### Minimum direct gap and effective electron mass of crystals that contain oxygen

For 9 crystals that contain oxygen, we calculated the minimum direct gap and effective electron mass with PBEsol in SIESTA, and the results are collected in the table below. For the geometries, we relied on an earlier relaxation with PBE. The mean atomic mass is not a calculated quantity but follows directly from the chemical formula. Not all of these crystals are necessarily accessible, since calculations of this kind do not address whether they can be made, and some exist only on paper.

\begin{tabular}{lrrrr}
\hline
crystal & structure & mean atomic mass (u) & minimum direct gap (eV) & electron mass (mₑ) \\
\hline
KLaO2 & R-3m & 52.5 & 3.78 & 0.83 \\
BaSrTi2O6 & Imm2 & 41.7 & 2.12 & 0.73 \\
Sr3Ti2SnO9 & P4/mmm & 41.4 & 2.20 & 0.61 \\
Sc2Zn2CdO6 & R3m & 39.0 & 1.31 & 0.35 \\
LaAl2BiO6 & R32 & 49.8 & 2.63 & 0.32 \\
LuAlGaInO6 & Cm & 48.2 & 1.98 & 0.28 \\
AlGaSnO5 & P2/m & 36.9 & 1.84 & 0.27 \\
Ga3InO6 & Cm & 42.0 & 1.17 & 0.17 \\
ZnCdSn2O6 & R3 & 51.1 & 1.07 & 0.15 \\
\hline
\end{tabular}

There is a clear tendency for the minimum direct gap to be larger in crystals whose effective electron mass is larger. Exceptions do occur. BaSrTi2O6 has a larger effective electron mass than LaAl2BiO6 (0.73 mₑ against 0.32 mₑ), yet its minimum direct gap is smaller (2.12 eV against 2.63 eV).